## Computed outward shift of the neighbours and maximum shift of a host atom in point defects in crystals that contain sulfur

This table holds the outward shift of the neighbours and maximum shift of a host atom of 13 point defects in crystals that contain sulfur. All values were computed in UPET 0.3.1 at the PET-MAD-S 1.6+D3(BJ) level.

| crystal | crystal structure | defect | mean outward shift of neighbours (Å) | max. shift of a host atom (Å) |
|---|---|---|---|---|
| GaS | R-3m | Ga vacancy, +2.4% biaxial strain in the (0001) plane, cell of 63 atoms | −0.60 | 1.202 |
| TiSn2Se3S3 | P3m1 | Se vacancy (site 1 of 3), cell of 35 atoms | 0.00 | 0.626 |
| SnSeS | P3m1 | Se vacancy (site 1 of 4), cell of 35 atoms | 0.07 | 0.593 |
| Al2SeS | R3m | S vacancy, cell of 27 atoms | −0.25 | 0.285 |
| TiS3 | P2_1/m | Ti vacancy, −1% biaxial strain in the (001) plane, cell of 31 atoms | −0.02 | 0.232 |
| W2TeS3 | P3m1 | S-on-W antisite (next to 3 S and 3 Te), cell of 24 atoms | 0.08 | 0.120 |
| W4Se5S3 | Pm | S-on-W antisite (site 2 of 4), cell of 24 atoms | 0.07 | 0.115 |
| Zn6SeS5 | P3m1 | Zn vacancy (site 6 of 6), cell of 35 atoms | −0.05 | 0.113 |
| MoTeS | P3m1 | S-on-Te antisite (site 4 of 4), cell of 36 atoms | −0.09 | 0.093 |
| Mo2SeS3 | P3m1 | Se vacancy, cell of 23 atoms | 0.03 | 0.055 |
| WMo3Se4S4 | Pm | Se vacancy (site 4 of 4), cell of 23 atoms | 0.02 | 0.033 |
| WMoTe2SeS | Cm | Mo-on-W antisite (site 2 of 2), cell of 24 atoms | 0.01 | 0.017 |
| WMoS4 | P-6m2 | Mo-on-W antisite, cell of 24 atoms | 0.00 | 0.007 |

There is no clear connection here between the outward shift of the neighbours and the maximum shift of a host atom. Taking only the 5 crystals that contain molybdenum, the mean maximum shift of a host atom comes to 0.041 Å, against 0.411 Å for the remaining ones. The maximum shift of a host atom is largest for the Ga vacancy in GaS (1.202 Å) and smallest for the Mo-on-W antisite in WMoS4 (0.007 Å).